**Log entry: lattice parameter a and Fermi velocity of crystals of space group Pmm2 that contain tungsten**

This entry collects lattice parameter a and Fermi velocity of 12 crystals of space group Pmm2 that contain tungsten. We calculated everything with PBEsol, using GPAW. For the mean atomic mass, the formula is all we need, so it isn't a result of the calculations.

| crystal | a (Å) | mean Fermi velocity (×10⁵ m/s) | mean atomic mass (u) |
|---|---|---|---|
| AgIrW2 | 2.756 | 3.92 | 167 |
| PtIrWMo | 2.738 | 5.24 | 167 |
| CuPtW2 | 2.694 | 4.04 | 157 |
| CuIrW2 | 2.721 | 4.02 | 156 |
| CoPtW2 | 2.694 | 4.51 | 155 |
| AgIrWMo | 2.750 | 3.88 | 145 |
| CuIrWMo | 2.713 | 4.08 | 134 |
| TaWAs2 | 3.349 | 4.41 | 129 |
| NbWSiC | 2.842 | 4.04 | 79 |
| WMoC2 | 2.818 | 5.11 | 76 |
| TiWSi2 | 3.035 | 5.96 | 72 |
| VWN2 | 2.747 | 3.96 | 66 |

Of all crystals in the table, TiWSi2 has the highest Fermi velocity (5.96 ×10⁵ m/s) and AgIrWMo the lowest Fermi velocity (3.88 ×10⁵ m/s). Mean atomic mass and Fermi velocity look unrelated in this set, at least as far as we can tell from the table. These results don't settle whether each crystal can be made. Some of them exist only on paper.